### Computed lattice parameter c and volume per atom for crystals of space group P2_1/m

Calculations with LDA in the unnamed code give the lattice parameter c and volume per atom of 6 crystals of space group P2_1/m, collected in the table. Volumes obtained with LDA tend to fall short of experimental values by a small margin, which raises the calculated densities accordingly.

```
crystal  c (Å)  volume per atom (Å³)
Ti2NiCu   6.45                  13.0
NiPdSi2   5.78                  12.9
Ti2CuIr   6.63                  14.0
Ti2CuRu   6.68                  13.9
Ti2CoCu   6.42                  13.0
Cu2AgSn   5.63                  14.8
```

The data give no clear link between the lattice parameter c and the volume per atom. Among these crystals, the lattice parameter c of Ti2CuRu is largest, at 6.68 Å. That of Cu2AgSn is smallest, at 5.63 Å.